For 12 crystals that contain oxygen, the mean nearest-neighbour distance and band gap were calculated with HSE06, using the unnamed plane-wave code. The results are collected in the table that follows. The column for mean atomic mass stands apart from the others, since it is obtained from the formula alone.

\begin{tabular}{lrrrr}
\hline
crystal & structure & mean nearest-neighbour distance (Å) & band gap (eV) & mean atomic mass (u) \\
\hline
Y2SeO2 & I4/mmm & 2.43 & 3.0 & 57.8 \\
Zr4C3O & R-3m & 2.28 & 0.0 & 52.1 \\
Ba3Lu2O6 & I4/mmm & 2.26 & 3.9 & 78.0 \\
Pb3O4 & Pbam & 2.20 & 2.0 & 97.9 \\
PbZrO3 & Imma & 2.20 & 3.2 & 69.3 \\
SnO2 & Pbcn & 2.03 & 3.2 & 50.2 \\
Ca2ZnWO6 & I4/m & 2.02 & 4.7 & 42.5 \\
GaInO3 & P6\_3/mmc & 1.99 & 3.3 & 46.5 \\
Ir3RuO8 & Immm & 1.94 & 0.0 & 67.1 \\
ZrTiO4 & Pc & 1.90 & 4.6 & 33.8 \\
YAl3O6 & R3 & 1.90 & 6.9 & 26.6 \\
TiO2 & Pbcn & 1.87 & 4.2 & 26.6 \\
\hline
\end{tabular}

Where the band gap is larger, the mean atomic mass is generally lower. The trend fails for Ba3Lu2O6 against Zr4C3O: Ba3Lu2O6 leads in band gap (3.9 eV against 0.0 eV), but its mean atomic mass is higher (78.0 u against 52.1 u).